### Crystals that contain cobalt: elastic constant C11 and mean nearest-neighbour distance

Using SevenNet with SevenNet-l3i5, we computed the elastic constant C11 and mean nearest-neighbour distance of 16 crystals that contain cobalt. The table gives the values.

| crystal | structure | C11 (GPa) | mean nearest-neighbour distance (Å) |
|---|---|---|---|
| Ti3Co5 | Im-3m | 190.5 | 2.517 |
| FeCo2Si6 | P-3m1 | 224.2 | 2.311 |
| NbMnInCo | F-43m | 170.2 | 2.676 |
| LaCo3Si2 | P6/mmm | 221.6 | 2.468 |
| CoNi6Pt | P4/mmm | 302.7 | 2.489 |
| ZrTiCo2O6 | R3 | 249.3 | 1.992 |
| CoPtSi | half-Heusler | 267.0 | 2.392 |
| YCo3NiB | P6/mmm | 236.4 | 2.256 |
| LuCo4P2 | P4_2/mnm | 245.2 | 2.334 |
| Nb3Co3Si2Ge | P-6 | 276.0 | 2.451 |
| TaCoSi | half-Heusler | 226.9 | 2.450 |
| Al4Co3Pt | P4/mmm | 231.1 | 2.485 |
| CoPtSeO | R3m | 70.7 | 2.101 |
| CoNiPt2Si8 | R3m | 184.3 | 2.350 |
| TaNb2Co7Mo3 | R3m | 341.4 | 2.484 |
| Co2NiPt | P4/mmm | 292.3 | 2.531 |

At the top of the range for mean nearest-neighbour distance was NbMnInCo with 2.676 Å. At the bottom was ZrTiCo2O6 with 1.992 Å. Across the table, the mean nearest-neighbour distance gave no clear indication of the elastic constant C11. Some of these crystals exist only on paper, and calculations of this kind do not tell whether they can be made.